Listed in the table are the elastic constant C12, density of states near the Fermi level, Poisson's ratio and transverse speed of sound of 12 crystals of three elements, computed with r2SCAN using the unnamed code.

| crystal | structure | C12 (GPa) | DOS within 0.2 eV of the Fermi level (states/eV per atom) | Poisson's ratio | transverse speed of sound (km/s) |
|---|---|---|---|---|---|
| Cu2RuMo | P4/mmm | 211.5 | 0.711 | 0.355 | 2.67 |
| Ni3Cu3Sn2 | P-6m2 | 119.2 | 0.527 | 0.337 | 2.45 |
| Ti3AlC | Pm-3m | 75.3 | 0.565 | 0.228 | 5.07 |
| LaAuSb2 | P4/nmm | 51.9 | 0.243 | 0.337 | 1.69 |
| Ti3CdC | Pm-3m | 68.6 | 0.659 | 0.214 | 4.31 |
| Ca2Ti2O5 | P4/mmm | 168.8 | 0.295 | 0.287 | 4.45 |
| Nb3MoN4 | P-6m2 | 221.6 | 0.264 | 0.263 | 4.74 |
| WMoC | R3m | 184.5 | 0.457 | 0.310 | 3.24 |
| Ta2MoN3 | P-6m2 | 183.1 | 0.375 | 0.259 | 3.96 |
| GaPd5P | P4/mmm | 170.4 | 0.129 | 0.332 | 2.59 |
| AlCuAg | half-Heusler | 88.4 | 0.368 | 0.455 | 1.18 |
| TiAl2Rh | P-6m2 | 78.2 | 0.741 | 0.264 | 3.73 |

If you sort the table by Poisson's ratio, you will find that a higher Poisson's ratio generally means a lower transverse speed of sound. Not every pair follows this pattern. Compare Ca2Ti2O5 and Ta2MoN3: Ca2Ti2O5 has the higher Poisson's ratio, 0.287 to 0.259, and still its transverse speed of sound, 4.45 km/s, is higher than the 3.96 km/s of Ta2MoN3. The 3 crystals that contain copper have a mean Poisson's ratio of 0.382, while the rest average 0.277.